This table gives minimum optical phonon frequency, lattice parameter c and maximum zone-centre phonon frequency without LO shift for 7 crystals of space group Pmn2_1 that contain hydrogen, all values calculated with PBEsol in the unnamed code.

```
crystal  min. optical phonon at Γ (cm⁻¹)  c (Å)  max. phonon at Γ, no LO shift (cm⁻¹)
AlHO2                              275.4  4.710                               2199.75
GaHO2                              151.1  4.904                               2231.93
YHO2                               113.6  5.417                               2683.01
InHO2                              100.8  5.294                               2098.35
SrCaH4                              93.3  6.935                               1105.34
LuHO2                               82.6  5.341                               2657.57
CaPbH4                              24.1  7.083                               1004.30
```

- Minimum optical phonon frequency and lattice parameter c tend to move in opposite directions, a higher minimum optical phonon frequency mostly going with a smaller lattice parameter c.
- The tendency does not hold for YHO2 and InHO2: the minimum optical phonon frequency of YHO2 is higher (113.6 cm⁻¹ against 100.8 cm⁻¹), while its lattice parameter c is larger (5.417 Å against 5.294 Å).
- The series AlHO2 4.710 Å, GaHO2 4.904 Å, InHO2 5.294 Å, differing by one element down a group, shows a lattice parameter c rising at every step.